Below, 17 barium vacancies are compared by their outward shift of the neighbours and defect formation energy. Every entry is a calculated result, obtained with PET-OMat-S in UPET.

```
crystal      crystal structure                                                                 defect  mean outward shift of neighbours (Å)  defect formation energy (eV)
Ba3CaCl4F4                I4mm                             Ba vacancy (site 1 of 2), cell of 23 atoms                                  0.39                          8.75
BaSnO3        cubic perovskite                                           Ba vacancy, cell of 34 atoms                                  0.12                          8.51
Ba3Sc2HfO9               P-3m1                             Ba vacancy (site 1 of 2), cell of 29 atoms                                  0.05                          8.49
BaTiO3                    Pmm2  Ba vacancy, +1.5% biaxial strain in the (100) plane, cell of 29 atoms                                  0.04                          8.29
Ba3MgTaNbO9               P3m1                             Ba vacancy (site 1 of 3), cell of 29 atoms                                  0.03                          8.25
Ba3CaRu2O9            P6_3/mmc                             Ba vacancy (site 1 of 2), cell of 29 atoms                                  0.04                          6.24
Ba2CuSeO2               P4/mmm                                           Ba vacancy, cell of 23 atoms                                  0.14                          5.81
BaNi2P4                 I4/mmm                                           Ba vacancy, cell of 27 atoms                                  0.00                          3.67
BaCd2Sb2                 P-3m1                                           Ba vacancy, cell of 29 atoms                                 -0.04                          3.54
BaPd2BiSb                 Pmm2             Ba vacancy (next to 6 Bi, 9 Pd and 3 Sb), cell of 29 atoms                                 -0.01                          3.19
BaAgBi                P6_3/mmc                                           Ba vacancy, cell of 23 atoms                                 -0.02                          3.09
Ba2BiSb2                  Immm                                           Ba vacancy, cell of 24 atoms                                  0.01                          2.92
BaRh2              cubic Laves                                           Ba vacancy, cell of 23 atoms                                 -0.05                          2.44
BaFe2As2                I4/mmm                                           Ba vacancy, cell of 24 atoms                                 -0.02                          2.34
BaB6                     Pm-3m                                           Ba vacancy, cell of 27 atoms                                 -0.01                          1.99
Ba3Ca                 P6_3/mmc                                           Ba vacancy, cell of 23 atoms                                 -0.03                          0.81
BaPd2              cubic Laves                                           Ba vacancy, cell of 23 atoms                                 -0.06                         -0.36
```

The defect formation energy ranges from -0.36 eV for the Ba vacancy in BaPd2 to 8.75 eV for the Ba vacancy in Ba3CaCl4F4. Crystals with a higher defect formation energy tend to have a larger outward shift of the neighbours as well. The tendency does not hold for the Ba vacancy in BaCd2Sb2 and the Ba vacancy in BaB6. Of the two, the Ba vacancy in BaCd2Sb2 has the higher defect formation energy, at 3.54 eV compared with 1.99 eV. Its outward shift of the neighbours, however, is smaller: -0.04 Å compared with -0.01 Å. The Ba vacancy in BaTiO3 and the Ba vacancy in Ba2CuSeO2 likewise do not follow the tendency. With 8.29 eV, the Ba vacancy in BaTiO3 has a higher defect formation energy than the Ba vacancy in Ba2CuSeO2, which reaches 5.81 eV. The outward shift of the neighbours of the Ba vacancy in BaTiO3 is nonetheless smaller, at 0.04 Å against 0.14 Å. The mean defect formation energy is 7.60 eV for the 6 crystals that contain oxygen. It is 2.94 eV for all other crystals in the table.

Only neutral defects are considered. The energies assume that atoms are exchanged with the pure elements.